We used Quantum ESPRESSO 7.5 with PBE to calculate the elastic constant C11, Young's modulus and lattice parameter a of 9 crystals of space group Pm-3m that contain carbon. The table shows the values.

```
crystal  C11 (GPa)  Young's modulus (GPa)   a (Å)
La3InC      106.30                  90.06  5.2468
Y3PbC       168.70                 142.34  4.9155
Sc3PbC      210.22                 182.99  4.5570
HfTa3C4     687.74                 537.04  4.5129
Nb4CN3      629.66                 391.54  4.4340
Ti3CdC      305.37                 243.49  4.2391
V4CN3       591.43                 438.39  4.1242
Ni3PbC      246.85                 109.23  3.9532
LiNi3C      311.64                 140.82  3.7548
```

Of all entries, HfTa3C4 has the highest Young's modulus (537.04 GPa). La3InC has the lowest (90.06 GPa). In general, a higher elastic constant C11 goes with a higher Young's modulus, with some exceptions. The tendency does not hold for Ni3PbC and Y3PbC. Although the elastic constant C11 of Ni3PbC is higher (246.85 GPa against 168.70 GPa), its Young's modulus is lower (109.23 GPa against 142.34 GPa).